## Volume per atom, density and band gap across a set of crystals that contain zinc

This update covers 6 crystals that contain zinc, with the volume per atom, density and band gap of each calculated with PBE in VASP.

| crystal | volume per atom (Å³) | density (g/cm³) | band gap (eV) |
|---|---|---|---|
| Mg2Zn3O5 (I4/mmm) | 9.9 | 5.4 | 1.54 |
| Zn5O (P4/mmm) | 17.7 | 5.4 | 0.00 |
| Zn4Se3S (Pmm2) | 22.7 | 4.8 | 1.28 |
| Zn2Br3 (P4/mbm) | 31.0 | 4.0 | 0.00 |
| ZnH2I4 (P1) | 36.4 | 3.8 | 2.50 |
| Zn3S4 (Cmmm) | 22.7 | 3.4 | 0.00 |

We see no clear relation between the volume per atom and the band gap in this table. Band gaps from PBE usually fall short of the measured values.